**Computed shear modulus and elastic constant C33 across crystals that contain molybdenum**

For 12 crystals that contain molybdenum, the shear modulus and elastic constant C33 were calculated with SevenNet-l3i5 using SevenNet, and the results are given below. Mean atomic masses are taken from the formulas, while all other values are calculated.

```
crystal     structure  mean atomic mass (u)  shear modulus (GPa)  C33 (GPa)
TaMoC2          P-3m1                    75                122.7        572
W2MoO9          P-3m1                    51                111.4        290
Cr2WMoN4         P3m1                    55                 94.7        749
HfMoCN            R3m                    75                 87.2        453
HfMoSiC           R3m                    79                 69.6        299
Zr2VMo2N5         R3m                    50                 63.9        364
VCo2MoSi2       P-4m2                    53                 47.6        258
V3Mo           P4/mmm                    62                 43.5        284
MnCoMo2Ge2       P3m1                    75                 36.2        283
SrCaMo2O8         I-4                    37                 28.1         96
TiAl5CoMo      P4/mmm                    42                 22.7        176
ZrMoSe8          P422                    82                 17.1         75
```

The highest elastic constant C33 in the table belongs to Cr2WMoN4 (749 GPa), the lowest to ZrMoSe8 (75 GPa). Where the shear modulus is higher, the elastic constant C33 is usually higher too. W2MoO9 has a higher shear modulus than HfMoCN (111.4 GPa against 87.2 GPa), yet its elastic constant C33 is lower: 290 GPa against 453 GPa. The mean elastic constant C33 is 522 GPa among the 3 crystals that contain nitrogen and 259 GPa among the others.